**Results: density and volume per atom of crystals that contain arsenic**

This page collects the density and volume per atom of 16 crystals that contain arsenic, as calculated with PBE in CP2K. No calculation is needed for the mean atomic mass, which is fixed by the chemical formula.

<table>
<tr><th>crystal</th><th>structure</th><th>density (g/cm³)</th><th>mean atomic mass (u)</th><th>volume per atom (Å³)</th></tr>
<tr><td>Nb3AsP2</td><td>Cm</td><td>6.9</td><td>69.26</td><td>16.7</td></tr>
<tr><td>TaWMoAs3</td><td>Amm2</td><td>11.2</td><td>114.25</td><td>16.9</td></tr>
<tr><td>Ta3NbAs4P4</td><td>Cm</td><td>8.5</td><td>88.28</td><td>17.3</td></tr>
<tr><td>Mg3Ni3As4</td><td>P-43m</td><td>4.8</td><td>54.87</td><td>19.2</td></tr>
<tr><td>Si3As4</td><td>I-43d</td><td>4.2</td><td>54.85</td><td>21.8</td></tr>
<tr><td>Ga3As2P</td><td>P3m1</td><td>4.7</td><td>65.00</td><td>22.9</td></tr>
<tr><td>As2Te2O</td><td>P4/nmm</td><td>5.9</td><td>84.21</td><td>23.5</td></tr>
<tr><td>AlGa2As3</td><td>P3m1</td><td>4.5</td><td>65.20</td><td>23.8</td></tr>
<tr><td>Al2InAs3</td><td>Imm2</td><td>4.3</td><td>65.59</td><td>25.5</td></tr>
<tr><td>Al2In2As3P</td><td>Pmm2</td><td>4.3</td><td>67.42</td><td>25.8</td></tr>
<tr><td>Nb3As3I2Br</td><td>Cm</td><td>5.8</td><td>93.02</td><td>26.4</td></tr>
<tr><td>AlIn2As3</td><td>P3m1</td><td>4.8</td><td>80.23</td><td>27.7</td></tr>
<tr><td>GaIn5As6</td><td>Cm</td><td>5.2</td><td>91.11</td><td>28.9</td></tr>
<tr><td>Al2Ga3Sb4As</td><td>Imm2</td><td>4.7</td><td>82.51</td><td>29.0</td></tr>
<tr><td>In12BiSb2As3P6</td><td>P1</td><td>5.1</td><td>93.37</td><td>30.1</td></tr>
<tr><td>Ca3GeAs</td><td>Pm-3m</td><td>2.6</td><td>53.56</td><td>33.8</td></tr>
</table>

The density and the mean atomic mass go roughly together in this table, in that a higher density usually comes with a higher mean atomic mass. This does not hold for Nb3AsP2 and In12BiSb2As3P6. The density of Nb3AsP2 is higher (6.9 g/cm³ against 5.1 g/cm³), but its mean atomic mass of 69.26 u is lower than the 93.37 u of In12BiSb2As3P6. The lower density of In12BiSb2As3P6 comes from the room its atoms take up. They occupy 30.1 Å³ each, compared with 16.7 Å³ in Nb3AsP2, which more than offsets their greater mass. Likewise, Mg3Ni3As4 and Al2In2As3P do not follow the trend. The density of Mg3Ni3As4 is higher, at 4.8 g/cm³ against 4.3 g/cm³ for Al2In2As3P, yet the mean atomic mass of Mg3Ni3As4, 54.87 u, is lower than that of Al2In2As3P, 67.42 u. Although the atoms of Al2In2As3P are heavier, it is the less dense of the two because they take up more room (25.8 Å³ per atom against 19.2 Å³ for Mg3Ni3As4). Averaged over the 3 entries that contain niobium, the density comes to 7.1 g/cm³, against 5.1 g/cm³ for the remaining crystals.